## Calculated lattice parameter b and lattice parameter a of crystals of space group P2/m that contain selenium

We calculated the lattice parameter b and lattice parameter a for 9 crystals of space group P2/m that contain selenium with r2SCAN+rVV10 in VASP 6.6.1. The results are given in the table.

\begin{tabular}{lrr}
\hline
crystal & b (Å) & a (Å) \\
\hline
PtMoSe4 & 3.5501 & 5.580 \\
PtWSe4 & 3.5510 & 5.699 \\
NbPtSe4 & 3.6468 & 5.946 \\
ReSnSe4 & 3.7011 & 5.684 \\
PtSnSe2S2 & 3.7029 & 5.774 \\
HfPt2SnSe8 & 3.7629 & 6.391 \\
ZrHfSe4 & 3.7701 & 6.203 \\
PtSnSe4 & 3.7855 & 5.788 \\
Sb4Se3S3 & 3.9616 & 6.859 \\
\hline
\end{tabular}

The largest lattice parameter a in the table belonged to Sb4Se3S3, at 6.859 Å, while PtMoSe4 had the smallest lattice parameter a, at 5.580 Å. The table showed a tendency for the lattice parameter b to be larger in crystals whose lattice parameter a was larger.

Comparing NbPtSe4 with PtSnSe2S2 gave a counterexample. The lattice parameter a of NbPtSe4, 5.946 Å, was larger than that of PtSnSe2S2, 5.774 Å, whereas its lattice parameter b, 3.6468 Å, was smaller than the 3.7029 Å found for PtSnSe2S2. Averaged over the 6 crystals that contain platinum, the lattice parameter a was 5.863 Å. The remaining crystals averaged 6.249 Å.